For 10 crystals of space group P-62m, the Young's modulus, volume per atom and formation energy were calculated with PBE. The calculations were performed with VASP, and the results are collected in the table. The column for the mean atomic mass contains no calculated results, since this quantity is determined by the formula. Whether every one of these crystals can be synthesised cannot be determined from such calculations, and some are known only as hypothetical structures.

| crystal | Young's modulus (GPa) | volume per atom (Å³) | mean atomic mass (u) | formation energy (eV/atom) |
|---|---|---|---|---|
| TaAs | 112.3 | 20.28 | 127.9 | 0.073 |
| Li5Zn | 22.8 | 17.38 | 16.7 | −0.072 |
| LiZn5 | 86.1 | 14.60 | 55.6 | −0.116 |
| PdPtSi | 146.8 | 14.71 | 109.9 | −0.712 |
| Mg4PI5 | 20.8 | 35.84 | 76.3 | −0.915 |
| Mg6Te3Se2S | 61.0 | 23.28 | 59.9 | −1.002 |
| Sc3CuTe2S3 | 11.9 | 33.21 | 61.1 | −1.029 |
| TaN | 456.0 | 11.55 | 97.5 | −1.178 |
| Zr2HfTa3N6 | 420.6 | 11.30 | 82.3 | −1.384 |
| Mg4PCl5 | 33.0 | 25.09 | 30.5 | −1.482 |

Where the volume per atom is larger, the Young's modulus is mostly lower. An exception to this trend is Mg6Te3Se2S: its volume per atom is larger than that of Li5Zn (23.28 Å³ vs 17.38 Å³), yet its Young's modulus is higher (61.0 GPa vs 22.8 GPa). The mean Young's modulus amounts to 329.6 GPa for the 3 crystals that contain tantalum and to 54.6 GPa for all other crystals in the table. The highest Young's modulus in the table is found for TaN, at 456.0 GPa, and the lowest for Sc3CuTe2S3, at 11.9 GPa.